Elastic constant C13, density, mean nearest-neighbour distance and bulk modulus of crystals of three elements

For 8 crystals of three elements, the table gives the elastic constant C13, density, mean nearest-neighbour distance and bulk modulus as calculated in VASP at the optB86b-vdW level.

\begin{tabular}{lrrrr}
\hline
crystal & C13 (GPa) & density (g/cm³) & mean nearest-neighbour distance (Å) & bulk modulus (GPa) \\
\hline
TaMoC2 (P4/mmm) & 135.4 & 11.626 & 2.206 & 336.61 \\
ZrTaC2 (P4/mmm) & 108.8 & 10.305 & 2.277 & 279.71 \\
HgGeS (P3m1) & 14.4 & 6.635 & 2.791 & 22.61 \\
GaAgTe2 (P-4m2) & 39.5 & 5.838 & 2.699 & 45.15 \\
Sc2InN3 (P-3m1) & 98.2 & 5.776 & 2.260 & 196.27 \\
GaAgSe2 (P-4m2) & 49.4 & 5.570 & 2.501 & 55.60 \\
YScN2 (P4/mmm) & 88.2 & 5.158 & 2.349 & 182.48 \\
Sc2AlN3 (P-3m1) & 94.9 & 4.247 & 2.163 & 220.86 \\
\hline
\end{tabular}

There is a tendency for the bulk modulus to be higher when the elastic constant C13 is higher. The tendency does not hold for Sc2InN3 and Sc2AlN3. Although Sc2InN3 has a higher elastic constant C13 (98.2 GPa against 94.9 GPa), its bulk modulus of 196.27 GPa is lower than the 220.86 GPa of Sc2AlN3. The elastic constant C13 is highest for TaMoC2, at 135.4 GPa, and lowest for HgGeS, at 14.4 GPa.